# Transverse speed of sound, Poisson's ratio and Young's modulus of crystals of two elements

Calculations with MACE-MPA-0 in MACE 0.3.16 give the transverse speed of sound, Poisson's ratio and Young's modulus of the 13 crystals of two elements listed in the table below.

```
crystal              transverse speed of sound (km/s)  Poisson's ratio  Young's modulus (GPa)
MnPt5 (Cmmm)                                     2.03            0.352                  207.5
CrNi3 (Pmmn)                                     3.44            0.285                  258.9
Ca3Cd8 (Im-3m)                                   1.64            0.318                   41.4
LuMg (CsCl type)                                 1.91            0.287                   60.0
NbZn3 (Cu3Au type)                               3.36            0.277                  225.3
ThNi2 (cubic Laves)                              1.30            0.414                   56.0
Al2Ir (P-62m)                                    2.97            0.305                  213.9
SnC (wurtzite)                                   2.72            0.318                  129.9
Ni4Pd (R-3m)                                     3.04            0.311                  229.8
GaRu (CsCl type)                                 2.93            0.301                  226.4
Al2Co (P4/mmm)                                   4.22            0.260                  190.1
Fe5Ni4 (I4/mmm)                                  2.68            0.341                  157.9
NiS (NiAs type)                                  2.26            0.401                   79.8
```

As a broad tendency, the crystals with the higher transverse speed of sound are also those with the higher Young's modulus, but the tendency admits exceptions. Exceptions exist, and Al2Co and GaRu provide one. Although Al2Co has the higher transverse speed of sound of the two, 4.22 km/s against 2.93 km/s, its Young's modulus of 190.1 GPa is lower than that of GaRu, 226.4 GPa. Of all the crystals in the table, CrNi3 has the highest Young's modulus, 258.9 GPa, and Ca3Cd8 the lowest, 41.4 GPa.